### Crystals of space group R3 that contain germanium and their calculated band gaps

We calculated the band gaps of 8 crystals of space group R3 that contain germanium with AM05 as implemented in VASP, and the table that follows reports the values obtained. As a preliminary step, the crystal structures had been relaxed with PBE, and these structures were then used unchanged. The mean atomic mass listed for each crystal follows from its formula alone and does not come from the calculations. These results say nothing about whether all of the crystals can be made, and some of them have so far existed only on paper.

| crystal | mean atomic mass (u) | band gap (eV) |
|---|---|---|
| Ni4SiGe3 | 60 | 0.000 |
| Pt4SiGe3 | 128 | 0.000 |
| Pd4SiGe3 | 84 | 0.000 |
| Ni4Si3Ge | 49 | 0.000 |
| MgZnGe2O6 | 33 | 2.752 |
| ZnCdGeSnO6 | 47 | 1.508 |
| ZnCdGe2O6 | 42 | 1.823 |
| MgZnSiGeO6 | 29 | 3.398 |

The mean atomic mass and the band gap broadly move in opposite directions, so that crystals whose mean atomic mass is higher usually have a smaller band gap. If only the 4 crystals that contain oxygen are considered, the average band gap is 2.370 eV, whereas the other crystals give an average of 0.000 eV.